SevenNet 0.13.0 calculations with SevenNet-l3i5 give the elastic constant C11, density, mean nearest-neighbour distance and Young's modulus of the 18 crystals that contain selenium listed here.

```json
[
  {"crystal": "MnCd2SeS2 (P3m1)", "C11 (GPa)": 74, "density (g/cm³)": 4.5, "mean nearest-neighbour distance (Å)": 2.5446, "Young's modulus (GPa)": 35.6},
  {"crystal": "Mg3ZnSeS3 (Pm-3m)", "C11 (GPa)": 114, "density (g/cm³)": 3.5, "mean nearest-neighbour distance (Å)": 2.6398, "Young's modulus (GPa)": 96.7},
  {"crystal": "MgHg4Te4Se (I-4)", "C11 (GPa)": 49, "density (g/cm³)": 6.7, "mean nearest-neighbour distance (Å)": 2.7839, "Young's modulus (GPa)": 32.7},
  {"crystal": "InTlSeS (R3m)", "C11 (GPa)": 67, "density (g/cm³)": 6.8, "mean nearest-neighbour distance (Å)": 2.8662, "Young's modulus (GPa)": 46.2},
  {"crystal": "Te3Se5 (Pm-3m)", "C11 (GPa)": 76, "density (g/cm³)": 6.2, "mean nearest-neighbour distance (Å)": 2.9704, "Young's modulus (GPa)": 13.7},
  {"crystal": "LaAlSe3 (cubic perovskite)", "C11 (GPa)": 144, "density (g/cm³)": 5.6, "mean nearest-neighbour distance (Å)": 2.6700, "Young's modulus (GPa)": 98.5},
  {"crystal": "Zn4HgTe2Se3 (R3m)", "C11 (GPa)": 72, "density (g/cm³)": 5.8, "mean nearest-neighbour distance (Å)": 2.5569, "Young's modulus (GPa)": 46.0},
  {"crystal": "Nb5Se4 (I4/m)", "C11 (GPa)": 114, "density (g/cm³)": 7.5, "mean nearest-neighbour distance (Å)": 2.6586, "Young's modulus (GPa)": 81.7},
  {"crystal": "CdHg2Te2Se (I-4m2)", "C11 (GPa)": 58, "density (g/cm³)": 6.8, "mean nearest-neighbour distance (Å)": 2.8092, "Young's modulus (GPa)": 33.2},
  {"crystal": "MgZn2Se3 (P3m1)", "C11 (GPa)": 75, "density (g/cm³)": 4.4, "mean nearest-neighbour distance (Å)": 2.5024, "Young's modulus (GPa)": 47.4},
  {"crystal": "Pd3Bi2Se2 (R-3m)", "C11 (GPa)": 83, "density (g/cm³)": 9.8, "mean nearest-neighbour distance (Å)": 2.6497, "Young's modulus (GPa)": 53.8},
  {"crystal": "GaIn2Te2Se (P3m1)", "C11 (GPa)": 68, "density (g/cm³)": 6.3, "mean nearest-neighbour distance (Å)": 2.9918, "Young's modulus (GPa)": 48.8},
  {"crystal": "Zn5Cd2SeS6 (R3m)", "C11 (GPa)": 95, "density (g/cm³)": 4.4, "mean nearest-neighbour distance (Å)": 2.3983, "Young's modulus (GPa)": 59.2},
  {"crystal": "CdSe (wurtzite)", "C11 (GPa)": 63, "density (g/cm³)": 5.3, "mean nearest-neighbour distance (Å)": 2.6882, "Young's modulus (GPa)": 36.1},
  {"crystal": "KLaHf2Se6 (P4/mmm)", "C11 (GPa)": 117, "density (g/cm³)": 5.9, "mean nearest-neighbour distance (Å)": 2.8014, "Young's modulus (GPa)": 60.4},
  {"crystal": "AlCuSe2 (R-3m)", "C11 (GPa)": 81, "density (g/cm³)": 4.6, "mean nearest-neighbour distance (Å)": 2.3454, "Young's modulus (GPa)": 49.0},
  {"crystal": "Au3AsSe3 (R3c)", "C11 (GPa)": 39, "density (g/cm³)": 8.7, "mean nearest-neighbour distance (Å)": 2.4719, "Young's modulus (GPa)": 26.0},
  {"crystal": "TlBiSeS (P4/mmm)", "C11 (GPa)": 65, "density (g/cm³)": 7.9, "mean nearest-neighbour distance (Å)": 2.9758, "Young's modulus (GPa)": 41.7}
]
```

Young's modulus and elastic constant C11 tend to increase together across the table. The trend does not hold for TlBiSeS and Te3Se5: with a higher Young's modulus (41.7 GPa against 13.7 GPa), TlBiSeS has a lower elastic constant C11 (65 GPa against 76 GPa). The 5 crystals that contain tellurium have a mean Young's modulus of 34.9 GPa, against 56.3 GPa for the rest.